Each of the 9 films that contain nickel in the table was calculated with PBEsol in VASP 6.6.1, and the table gives the resulting density of states near the Fermi level, maximum atomic spin moment and mean nearest-neighbour distance.

```
crystal,crystal structure,film,DOS within 0.2 eV of the Fermi level (states/eV per atom),max. spin moment of an atom (μB),mean nearest-neighbour distance (Å)
NiAgAu(0001),–,"14 Å, Ni at the surface",1.300,0.6,2.70
MnCoNi(11-20),P3m1,3.6 Å,1.268,3.8,2.36
Al3CoNi(010),Imm2,5.5 Å,0.833,1.0,2.41
Fe2Ni(001),Cmcm,3.4 Å,1.139,2.9,2.36
FeCoNi2(110),P4mm,6.9 Å,1.217,2.9,2.39
Ni4AuPt(110),–,"8 Å, Au at the surface",1.605,0.7,2.42
Ni3Cu4(100),C2/m,4.1 Å,1.250,0.4,2.41
FeNi2SiGe2(110),–,"8 Å, Fe at the surface",0.607,2.8,2.32
CoNi2Cu2Ru(100),–,"12 Å, Ru at the surface",1.010,1.7,2.43
```

The largest maximum atomic spin moment in the table belongs to MnCoNi(11-20) (3.8 μB), the smallest to Ni3Cu4(100) (0.4 μB). There is a general tendency for a larger mean nearest-neighbour distance to go with a smaller maximum atomic spin moment.

The tendency does not hold for CoNi2Cu2Ru(100) and Ni3Cu4(100). Although the mean nearest-neighbour distance of CoNi2Cu2Ru(100) is larger (2.43 Å compared with 2.41 Å), its maximum atomic spin moment of 1.7 μB is larger than the 0.4 μB of Ni3Cu4(100). The mean maximum atomic spin moment is 2.9 μB for the 3 crystals that contain iron and 1.4 μB for all other entries.